The maximum zone-centre phonon frequency without LO shift, minimum optical phonon frequency and volume per atom of selected crystals that contain aluminium, as calculated

For 16 crystals that contain aluminium, we report the maximum zone-centre phonon frequency without LO shift, minimum optical phonon frequency and volume per atom as obtained from calculations with r2SCAN, run in the unnamed code.

```
crystal          structure  max. phonon at Γ, no LO shift (cm⁻¹)  min. optical phonon at Γ (cm⁻¹)  volume per atom (Å³)
YV2AlO8                I-4                                861.09                           −177.8                  10.5
AlGaCu2Se2O2            C2                                728.65                            −96.1                  16.1
YAlN2                 C2/m                                733.67                            −71.6                  12.4
AlGaBiP               P3m1                                361.37                             55.3                  25.7
Al5Sb3As2             Imm2                                352.40                             61.3                  26.7
Al4Pt               I4/mmm                                339.59                             79.5                  15.4
Al6CuPt2            I4/mmm                                315.31                             91.2                  16.7
TiAl2Pt               P3m1                                348.55                             93.0                  15.7
Y2ScAlO6             P-6m2                                847.74                            105.2                  12.7
Al6Ag                  R-3                                304.12                            106.6                  16.3
Al2PN               Pmn2_1                                636.14                            108.5                  14.7
HfAlCu2               P4mm                                296.33                            124.1                  14.8
Sc8Al2GaInN12          P-1                                719.81                            124.1                  10.8
Al2Ga2SnO8            C2/m                                849.77                            131.5                  11.1
SrAl2          cubic Laves                                289.46                            133.7                  23.5
Y3AlO6                  R3                                655.32                            162.0                  12.6
```

Of all entries, Al5Sb3As2 has the largest volume per atom, at 26.7 Å³, while YV2AlO8 has the smallest volume per atom, at 10.5 Å³. A higher maximum zone-centre phonon frequency without LO shift mostly goes together with a smaller volume per atom in this set, with some exceptions. One departure from this trend is AlGaBiP: its maximum zone-centre phonon frequency without LO shift of 361.37 cm⁻¹ is higher than that of HfAlCu2 (296.33 cm⁻¹), yet its volume per atom, 25.7 Å³, is larger than the 14.8 Å³ of HfAlCu2. A further exception is Al5Sb3As2, which has a higher maximum zone-centre phonon frequency without LO shift than Al6Ag (352.40 cm⁻¹ against 304.12 cm⁻¹), yet its volume per atom, at 26.7 Å³, is larger than that of Al6Ag, which is 16.3 Å³. By convention, imaginary phonon frequencies appear in the tables as negative values, so a negative entry signals that the structure is unstable in this form.